## Crystals of space group F-43m, volume per atom, minimum direct gap and density

Calculated volume per atom, minimum direct gap and density of 9 crystals of space group F-43m are given below. Method: PBEsol. Program: SIESTA. Unlike the other values, the mean atomic mass is not computed. It is derived from the formula.

```
crystal     mean atomic mass (u)  volume per atom (Å³)  minimum direct gap (eV)  density (g/cm³)
NaHfTiBiO6                  55.4                  12.5                      1.2            7.355
ZnSO4                       26.9                  19.9                      4.7            2.250
LiTlGeF6                    44.2                  14.5                      4.4            5.056
K2ZrZnO4                    37.3                  22.0                      2.1            2.824
TiSiO4                      23.3                  20.7                      4.3            1.870
KHfTiBiO6                   57.0                  12.7                      1.2            7.452
LiHfTiBiO6                  53.8                  12.4                      1.2            7.194
ZnIn4CdO8                   54.6                  13.5                      1.1            6.699
MgIn4CdO8                   51.7                  13.6                      1.4            6.299
```

Volume per atom and density tend to move in opposite directions: where volume per atom is larger, density is mostly lower. The tendency does not hold for KHfTiBiO6 and LiHfTiBiO6. Although the volume per atom of KHfTiBiO6 (12.7 Å³) is larger than that of LiHfTiBiO6 (12.4 Å³), its density (7.452 g/cm³) is higher than that of LiHfTiBiO6 (7.194 g/cm³). KHfTiBiO6 is denser than LiHfTiBiO6 despite a larger volume per atom. Its atoms are heavier on average: 57.0 u against 53.8 u. Since density is mean atomic mass divided by volume per atom, this accounts for the difference. Mean volume per atom: 12.5 Å³ for the 3 crystals that contain bismuth, 17.4 Å³ for the rest.

Whether each crystal can be synthesized is not established by these calculations, and some are known only on paper.